The table summarizes the density and volume per atom computed for 13 crystals that contain beryllium, using the PBE method as implemented in VASP 6.6.1. The values of the mean atomic mass are derived from the composition alone and are not results of the calculations.

```
crystal      structure  density (g/cm³)  mean atomic mass (u)  volume per atom (Å³)
Mg2Be           rutile              1.5                  19.2                  20.7
BeS            P-42_1c              2.3                  20.5                  15.1
BeS2             Pn-3m              2.4                  24.4                  17.1
Be2S5               C2              2.4                  25.5                  17.3
ZnBe2SO3            P1              2.8                  23.4                  13.9
Be3Br               Cm              2.9                  26.7                  15.5
Be2NiH          P4/mmm              4.0                  19.4                   8.2
PrBe3Si           C2/m              4.0                  39.2                  16.4
BeBr3       Cu3Au type              4.3                  62.2                  24.2
Be2CdS           P-6m2              4.7                  40.6                  14.5
Be4Mo           P4/mmm              4.7                  26.4                   9.3
ZnBe2Te2Se      P6/mmm              4.9                  69.6                  23.5
Be3Mo            Fm-3m              5.0                  30.7                  10.2
```

Crystals with a higher density tend to show a higher mean atomic mass as well. This tendency is not followed by Be2NiH and Be2S5. Although the density of Be2NiH is higher (4.0 g/cm³ against 2.4 g/cm³), its mean atomic mass of 19.4 u is lower than the 25.5 u of Be2S5. Be2S5 is found to be less dense than Be2NiH, although its atoms are heavier. This is explained by the larger volume per atom of Be2S5, 17.3 Å³ against 8.2 Å³. A similar exception is presented by Be4Mo and PrBe3Si. For Be4Mo, a higher density was calculated (4.7 g/cm³, compared with 4.0 g/cm³ for PrBe3Si), but the mean atomic mass obtained for Be4Mo (26.4 u) is lower than that of PrBe3Si, which amounts to 39.2 u. More room per atom (16.4 Å³ against 9.3 Å³) explains why PrBe3Si is less dense than Be4Mo, in spite of the heavier atoms of PrBe3Si. With 5.0 g/cm³, the density of Be3Mo is the highest in the set. The lowest density, 1.5 g/cm³, is calculated for Mg2Be.